# Computed distance to the site's neighbours and change in volume per atom, point defects in crystals that contain sulfur

Scope: 10 point defects in crystals that contain sulfur. Quantities: distance to the site's neighbours and change in volume per atom. Method: PET-OMAD-S, run in UPET 0.3.1.

| crystal | crystal structure | defect | mean distance to neighbours (Å) | change in volume (%) |
|---|---|---|---|---|
| Zn3SeS2 | Imm2 | Ga-doped, cell of 30 atoms | 2.366 | 0.64 |
| CuInS2 | I-42d | 12.5% Mo | 2.292 | 1.92 |
| SrPb3Se2S2 | R-3m | K-doped, cell of 32 atoms | 3.149 | 0.01 |
| HgS | P6_3mc | Ga-doped, cell of 36 atoms | 2.326 | −0.97 |
| Cd2SeS | P3m1 | 25% Ga | 2.489 | −1.73 |
| BeAg2SiS4 | I-4 | In-doped, cell of 40 atoms | 2.435 | 2.13 |
| Ti2CuS4 | spinel | In-doped, cell of 28 atoms | 2.416 | 3.38 |
| MgCd2Te2S | Imm2 | 10% Al, +2% biaxial strain in the (100) plane | 2.485 | 0.17 |
| Cd8TeSe3S4 | Pm | P-doped, cell of 32 atoms | 2.469 | −0.95 |
| TaPbS2 | P6_3/mmc | 25% O | 2.191 | −8.64 |

For these crystals, the change in volume per atom is not a useful indicator of the distance to the site's neighbours. The 4 crystals that contain selenium have a mean distance to the site's neighbours of 2.618 Å. The others average 2.357 Å.